For 6 single layers, the effective hole mass and band gap given below were calculated with PBEsol using VASP.

<table>
<tr><th>crystal</th><th>hole mass (mₑ)</th><th>band gap (eV)</th></tr>
<tr><td>PH6CF</td><td>3.07</td><td>4.148</td></tr>
<tr><td>W2MoTeSe2S3</td><td>0.55</td><td>1.612</td></tr>
<tr><td>B2CS</td><td>0.41</td><td>1.288</td></tr>
<tr><td>ZrSn2SeS5</td><td>0.40</td><td>0.738</td></tr>
<tr><td>GaIn2Sb3Se9</td><td>0.37</td><td>0.681</td></tr>
<tr><td>Sn6TeSe10S</td><td>0.37</td><td>0.547</td></tr>
</table>

Of all entries, the largest band gap belongs to PH6CF (4.148 eV) and the smallest band gap to Sn6TeSe10S (0.547 eV). Crystals with a larger effective hole mass generally have a larger band gap as well.